Exercise: Poisson's ratio and volume per atom for a set of crystals of two elements

In the table, 8 crystals of two elements appear with their Poisson's ratio and volume per atom. Each value was calculated with vdW-DF3-opt1 in Quantum ESPRESSO.

```
crystal,structure,Poisson's ratio,volume per atom (Å³)
TaV2,cubic Laves,0.4140,14.636
TaPd,P4/nmm,0.3693,16.277
TaPd,R-3m,0.3477,16.173
GaCu7,Fm-3m,0.3347,11.679
TiTe2,P6_3/mmc,0.3326,27.050
YS,rock salt,0.3036,20.594
LaS,rock salt,0.2956,24.730
TiTe2,CdI2 type,0.2361,26.113
```

The highest Poisson's ratio in the table belonged to TaV2, at 0.4140, while TiTe2 (CdI2 type) had the lowest Poisson's ratio, at 0.2361. The table showed a tendency for the volume per atom to be smaller in crystals whose Poisson's ratio was higher. This did not hold for TaPd (P4/nmm) and GaCu7. Although the Poisson's ratio was higher for TaPd (P4/nmm) (0.3693) than for GaCu7 (0.3347), the volume per atom of TaPd (P4/nmm) (16.277 Å³) was larger than that of GaCu7 (11.679 Å³). We also recorded an exception for TiTe2 (P6_3/mmc) against LaS. With Poisson's ratio values of 0.3326 and 0.2956, TiTe2 (P6_3/mmc) was the one with the higher Poisson's ratio, but its volume per atom (27.050 Å³) was larger than that of LaS (24.730 Å³). For the 3 entries that contain tantalum, the mean Poisson's ratio came to 0.3770, whereas the other entries gave 0.3005.